## Results: ionisation energy and minimum direct gap of single layers

For 9 single layers, the ionisation energy and minimum direct gap were computed with optB88-vdW using SIESTA, and the results are collected in the following table. All structures were relaxed beforehand with PBE+D3(BJ), and these geometries were kept for the present calculations.

<table>
<tr><th>crystal</th><th>ionisation energy (eV)</th><th>minimum direct gap (eV)</th></tr>
<tr><td>HfS3</td><td>5.988</td><td>1.153</td></tr>
<tr><td>Hg2GeO4</td><td>6.725</td><td>2.819</td></tr>
<tr><td>Sc2Te2Se</td><td>5.276</td><td>0.929</td></tr>
<tr><td>SnS2</td><td>6.853</td><td>1.779</td></tr>
<tr><td>LaYI2O2</td><td>6.372</td><td>3.717</td></tr>
<tr><td>BiSbTe3</td><td>5.255</td><td>1.086</td></tr>
<tr><td>GaS</td><td>6.274</td><td>2.742</td></tr>
<tr><td>BiSbTeSe2</td><td>5.793</td><td>1.268</td></tr>
<tr><td>HfSn3Se8</td><td>6.197</td><td>0.272</td></tr>
</table>

The ionisation energies range from 5.255 eV for BiSbTe3 to 6.853 eV for SnS2. A broad positive relation between ionisation energy and minimum direct gap is observed: a higher ionisation energy mostly goes with a larger minimum direct gap. This does not hold for SnS2 compared with LaYI2O2. With a higher ionisation energy, 6.853 eV versus 6.372 eV, SnS2 nonetheless has a smaller minimum direct gap, 1.779 eV versus 3.717 eV. The 3 crystals that contain tellurium have a mean ionisation energy of 5.441 eV, against 6.402 eV for the rest.